### Crystals that contain arsenic compared by density and volume per atom

Below you'll find density and volume per atom for 9 crystals that contain arsenic. These are calculated values (PBE, run in the unnamed code). The values for mean atomic mass follow from the formula alone and weren't calculated.

```
crystal    structure  mean atomic mass (u)  density (g/cm³)  volume per atom (Å³)
B2SbAs         P-4m2                 54.58            5.644                  16.1
Si6As           P6mm                 34.78            3.289                  17.6
As2P3          P-3m1                 48.55            3.877                  20.8
InAs           Fd-3m                 94.87            6.952                  22.7
GaAsSe3          R3m                 76.31            5.455                  23.2
AlGa5As6        P31m                 68.76            4.826                  23.7
MgGa3As3        Pmmm                 65.46            4.567                  23.8
AsTe2       fluorite                110.04            6.130                  29.8
Lu3Pb3As2     P6/mmm                162.04            6.991                  38.5
```

The largest volume per atom here belongs to Lu3Pb3As2, at 38.5 Å³. The smallest volume per atom belongs to B2SbAs, at 16.1 Å³. There is a general tendency for the mean atomic mass to be higher where the volume per atom is larger, with some exceptions. One exception is MgGa3As3 compared with InAs: the volume per atom of MgGa3As3 is larger (23.8 Å³ against 22.7 Å³), but its mean atomic mass is lower, at 65.46 u against 94.87 u.